## Computed maximum atomic spin moment and gap between filled and empty levels of selected point defects in crystals that contain oxygen

Here we collect calculated maximum atomic spin moment and gap between filled and empty levels for 6 point defects in crystals that contain oxygen. The calculations used vdW-DF-cx and were run in SIESTA. The crystal structures had been relaxed with r2SCAN before these calculations.

| crystal | crystal structure | defect | max. spin moment of an atom (μB) | gap between filled and empty levels (eV) |
|---|---|---|---|---|
| SnO2 | I4_1/amd | N-doped, cell of 30 atoms | 0.9 | 1.2 |
| NaLaW2O8 | I-4 | W vacancy (site 1 of 2), cell of 23 atoms | 0.5 | 0.1 |
| YScSi2O7 | C2 | Bi-doped, cell of 33 atoms | 0.3 | 0.5 |
| Y2O3 | Ia-3 | Pb-doped, cell of 40 atoms | 0.2 | 0.1 |
| Ba3MgNb2O9 | P-3m1 | 16.7% Ti | 0.1 | 0.0 |
| Ga4InCu3O8 | Pmm2 | O vacancy (site 2 of 4), cell of 31 atoms | 0.0 | 0.0 |

Crystals with a larger gap between filled and empty levels mostly have a larger maximum atomic spin moment as well, though this is a tendency and not a strict rule. Compare Bi-doped YScSi2O7 with the W vacancy in NaLaW2O8. Although Bi-doped YScSi2O7 has the larger gap between filled and empty levels (0.5 eV versus 0.1 eV), its maximum atomic spin moment of 0.3 μB is smaller than the 0.5 μB of the W vacancy in NaLaW2O8.